Results for crystals that contain germanium: densities of states near the Fermi level

I computed the densities of states near the Fermi level of 11 crystals that contain germanium at the LDA level with FLEUR MaX-R8.1, and the table below summarizes the values. All calculations used structures that had previously been relaxed with r2SCAN+rVV10. Note on the mean atomic mass: it follows from the formula and does not depend on the calculations.

```
crystal     structure  mean atomic mass (u)  DOS within 0.2 eV of the Fermi level (states/eV per atom)
MnGeTe3           R-3                 102.1                                                       0.53
Ge2PbC           P3m1                  91.1                                                       0.48
ScGaGe2Te5       P3m1                  99.8                                                       0.38
Ga2Ge2Te5       P-3m1                 102.5                                                       0.36
In2Ge2Te5       P-3m1                 112.5                                                       0.24
Ga2Ge2Se5       P-3m1                  75.5                                                       0.20
SiGeC           P-3m1                  37.6                                                       0.18
GePbC           P-3m1                  97.3                                                       0.18
GeSnC           P-3m1                  67.8                                                       0.14
Ga2Ge2S5        P-3m1                  49.4                                                       0.12
Ge2Sb2Te5       P-3m1                 114.1                                                       0.10
```

MnGeTe3 has the highest density of states near the Fermi level in the table, at 0.53 states/eV per atom, while the lowest density of states near the Fermi level, 0.10 states/eV per atom, belongs to Ge2Sb2Te5. Within this set, the density of states near the Fermi level and the mean atomic mass vary without any evident connection.